**Debye temperature, Poisson's ratio, volume per atom and shear modulus in crystals of space group Pmma**

Here are 8 crystals of space group Pmma, each with its Debye temperature, Poisson's ratio, volume per atom and shear modulus. None of these numbers is measured. They come from PET-OMAD-S calculations that I ran in UPET 0.3.1.

| crystal | elastic Debye temperature (K) | Poisson's ratio | volume per atom (Å³) | shear modulus (GPa) |
|---|---|---|---|---|
| Se | 174.07 | 0.396 | 21.842 | 12.53 |
| MgCd | 204.10 | 0.359 | 20.477 | 15.39 |
| TaPt | 312.21 | 0.311 | 15.923 | 109.07 |
| ScTi | 318.39 | 0.330 | 19.820 | 25.91 |
| NbPt | 340.91 | 0.307 | 15.912 | 99.72 |
| IrW | 378.08 | 0.287 | 14.722 | 165.19 |
| VPt | 394.18 | 0.291 | 13.761 | 120.02 |
| ZrTaN2 | 553.33 | 0.260 | 11.009 | 156.64 |

The Debye temperature and the volume per atom largely move against each other: the higher the one, the smaller the other, as a rule. The tendency does not hold for ScTi compared with TaPt. Although the Debye temperature of ScTi is higher (318.39 K against 312.21 K), its volume per atom, 19.820 Å³, is larger than the 15.923 Å³ of TaPt. Here only one element changes, going down a group, and the Debye temperature drops at each step: VPt 394.18 K, NbPt 340.91 K, TaPt 312.21 K. Of all the crystals in the table, ZrTaN2 has the highest Debye temperature, 553.33 K. The lowest Debye temperature, 174.07 K, belongs to Se.